How crystals that contain chlorine differ in mean nearest-neighbour distance and maximum atomic spin moment

None of the values below were measured. The mean nearest-neighbour distance and maximum atomic spin moment of these 10 crystals that contain chlorine were calculated with rev-vdW-DF2 in VASP. Mean atomic mass comes straight from the formula rather than from the calculations.

```
crystal,mean nearest-neighbour distance (Å),max. spin moment of an atom (μB),mean atomic mass (u)
BaMnAsCl (Cm),2.6553,4.010,75.7
CrCoBr3Cl3 (R3),2.3268,2.804,57.1
MnCrBr3Cl3 (R3),2.4078,3.643,56.6
CuCl2 (Pnnm),2.2669,0.433,44.8
Fe2PCl (P4mm),2.3127,2.077,44.5
MnCl2 (C2/m),2.5220,4.400,41.9
VCl3 (R-3),2.3676,1.846,39.3
Cr2SCl2O (Pmm2),2.2270,2.959,37.2
CrAlCl6 (R3),2.3313,2.819,36.5
NiCl2O8 (R-3),1.5118,1.585,23.4
```

Looking at maximum atomic spin moment alone, MnCl2 leads with 4.400 μB, and CuCl2 trails with 0.433 μB. By and large, the larger the mean nearest-neighbour distance, the larger the maximum atomic spin moment. Not every pair fits. With a mean nearest-neighbour distance of 2.3676 Å, VCl3 is ahead of Cr2SCl2O at 2.2270 Å, but its maximum atomic spin moment of 1.846 μB is smaller than the 2.959 μB of Cr2SCl2O. In mean nearest-neighbour distance, CuCl2 and Cr2SCl2O hardly differ (2.2669 Å and 2.2270 Å), yet the maximum atomic spin moment of CuCl2 is 0.433 μB while that of Cr2SCl2O is 2.959 μB.